# Distance to the site's neighbours and maximum gap near the Fermi level of point defects in crystals that contain nitrogen

This brief collects calculated values of distance to the site's neighbours and maximum gap near the Fermi level for 9 point defects in crystals that contain nitrogen. All calculations were done with PBEsol in VASP.

| crystal | crystal structure | defect | mean distance to neighbours (Å) | max. gap near the Fermi level (eV) |
|---|---|---|---|---|
| ScIn3N4 | P3m1 | O-doped, cell of 32 atoms | 2.1780 | 0.4 |
| ScAlN2 | C2/m | O-doped, cell of 32 atoms | 2.2052 | 0.8 |
| Ge2SiN4 | P2_1/m | Bi-doped, cell of 28 atoms | 2.1250 | 1.0 |
| ScInN2 | P3m1 | Sn-doped, −1% biaxial strain in the (0001) plane, cell of 36 atoms | 2.0922 | 1.2 |
| LiH2N | I-4 | C-doped, cell of 32 atoms | 1.1189 | 1.4 |
| Sc3Al2GaN6 | Cm | 16.7% O | 2.0082 | 1.8 |
| Al2GaN3 | P3m1 | Cd-doped, cell of 24 atoms | 2.1541 | 2.0 |
| Al2Ga3N5 | I-4m2 | 10% Zn | 2.0098 | 2.4 |
| BN | wurtzite | Zn-doped, cell of 36 atoms | 1.8351 | 4.7 |

At 4.7 eV, the maximum gap near the Fermi level of Zn-doped BN is the largest in the set. At the other end is O-doped ScIn3N4, with 0.4 eV. In most cases, a crystal whose maximum gap near the Fermi level is larger has a smaller distance to the site's neighbours. One exception is Al2Ga3N5 with 10% Zn. Its maximum gap near the Fermi level of 2.4 eV is larger than the 1.4 eV of C-doped LiH2N, but its distance to the site's neighbours, 2.0098 Å, is larger than that of C-doped LiH2N, 1.1189 Å. A further case is Cd-doped Al2GaN3 compared with Sn-doped ScInN2. Although Cd-doped Al2GaN3 has the larger maximum gap near the Fermi level (2.0 eV versus 1.2 eV), its distance to the site's neighbours is larger, at 2.1541 Å versus 2.0922 Å. On average, the maximum gap near the Fermi level is 1.1 eV for the 4 crystals that contain scandium, and 2.3 eV for the rest.